For this exercise we take 8 crystals of space group P4/mmm and tabulate their Young's modulus, elastic constant C44 and longitudinal speed of sound, values that were calculated with CHGNet 0.3.0 using the chgnet package.

\begin{tabular}{lrrr}
\hline
crystal & Young's modulus (GPa) & C44 (GPa) & longitudinal speed of sound (km/s) \\
\hline
Ta3Mo & 76 & 27.94 & 3.9 \\
CuSnPF & 41 & 0.66 & 4.1 \\
W3Mo & 163 & 64.43 & 4.8 \\
Ba2VBiO6 & 131 & 35.77 & 5.0 \\
LaPrV2O6 & 104 & 39.91 & 5.7 \\
CaCuO2 & 120 & 22.61 & 5.9 \\
KZr2BiO6 & 148 & 46.31 & 6.1 \\
CsGaRu2O6 & 157 & 34.06 & 6.1 \\
\hline
\end{tabular}

The elastic constant C44 is highest for W3Mo, at 64.43 GPa, and lowest for CuSnPF, at 0.66 GPa. If we order the crystals by Young's modulus, the elastic constant C44 mostly increases along the list, so a higher Young's modulus tends to come with a higher elastic constant C44. One exception is CsGaRu2O6 compared with LaPrV2O6. Its Young's modulus of 157 GPa exceeds the 104 GPa of LaPrV2O6, while its elastic constant C44 of 34.06 GPa is lower than the 39.91 GPa of LaPrV2O6.